For 13 crystals of space group Pm that contain sulfur, the table reports the band gap and formation energy. These are calculated values: VASP was used with PBEsol throughout. Please keep in mind that the mean atomic mass follows from the formula alone and did not come out of the calculations. The band gaps from PBEsol usually come out smaller than measured band gaps.

| crystal | mean atomic mass (u) | band gap (eV) | formation energy (eV/atom) |
|---|---|---|---|
| CrCuSO | 40.90 | 0.510 | -0.8340 |
| Mg4Ga2Ag2Se7S | 64.83 | 1.472 | -0.8281 |
| MgCd3S4 | 61.22 | 1.521 | -0.8194 |
| Mg2Zn2Te2SeS | 68.20 | 1.091 | -0.7658 |
| Zr2Sn2Te3SeS4 | 84.16 | 0.000 | -0.7413 |
| MgMnCu4Si2S8 | 40.38 | 0.816 | -0.6341 |
| Zn2Cd2Se3S | 78.07 | 0.862 | -0.6143 |
| ZnCd4HgS6 | 75.66 | 0.732 | -0.5665 |
| Pb4SeS3 | 125.49 | 0.172 | -0.5330 |
| Cd2Pb6Se5S3 | 122.44 | 0.409 | -0.5149 |
| In4CuAg3S8 | 68.93 | 0.000 | -0.4006 |
| Hg4SeS3 | 122.19 | 0.000 | -0.1740 |
| Cu3AgAs4S4 | 60.54 | 0.000 | -0.1497 |

Looking at the formation energy and the band gap side by side, one tends to fall as the other rises. Compare Cd2Pb6Se5S3 with Zr2Sn2Te3SeS4. Although Cd2Pb6Se5S3 has the higher formation energy (-0.5149 eV/atom, against -0.7413 eV/atom for Zr2Sn2Te3SeS4), its band gap of 0.409 eV is larger than the 0.000 eV of Zr2Sn2Te3SeS4. CrCuSO and Mg4Ga2Ag2Se7S are a useful pair to compare. Their formation energy is nearly equal, -0.8340 eV/atom and -0.8281 eV/atom, while the band gap differs clearly, 0.510 eV and 1.472 eV.